Volume per atom, net spin moment per atom and formation energy of crystals of space group Im-3m

The table lists the volume per atom, net spin moment per atom and formation energy of 7 crystals of space group Im-3m, calculated with PBE in VASP 6.6.1. The calculations do not produce the mean atomic mass. The formula determines it.

```
crystal    volume per atom (Å³)  net moment per atom (μB)  formation energy (eV/atom)  mean atomic mass (u)
Y4CrGa12                  18.96                       0.1                      -0.504                 73.19
Y6V4Rh13                  17.89                       0.2                      -0.550                 90.22
Lu4Co7Sn6                 17.76                       0.0                      -0.334                107.33
Lu4Mn7Ge6                 16.61                       0.6                      -0.382                 89.43
Mn4Ir7Ge6                 15.42                       0.0                      -0.207                117.71
Cr4Ir7Ge6                 15.33                       0.8                      -0.154                117.02
Sc4Fe7Ge6                 14.68                       0.4                      -0.447                 59.21
```

At -0.154 eV/atom, the formation energy of Cr4Ir7Ge6 is the highest in the set. Y6V4Rh13 has the lowest, -0.550 eV/atom. The mean atomic mass and the formation energy mostly increase together across the table. Y6V4Rh13 and Sc4Fe7Ge6 go the other way. Y6V4Rh13 has the higher mean atomic mass, 90.22 u against 59.21 u, and still its formation energy is lower, -0.550 eV/atom against -0.447 eV/atom. Similar mean atomic masses, 90.22 u for Y6V4Rh13 and 89.43 u for Lu4Mn7Ge6, go with distinct formation energies, -0.550 eV/atom and -0.382 eV/atom. For the 4 crystals that contain germanium, the formation energy averages -0.297 eV/atom. The rest average -0.463 eV/atom.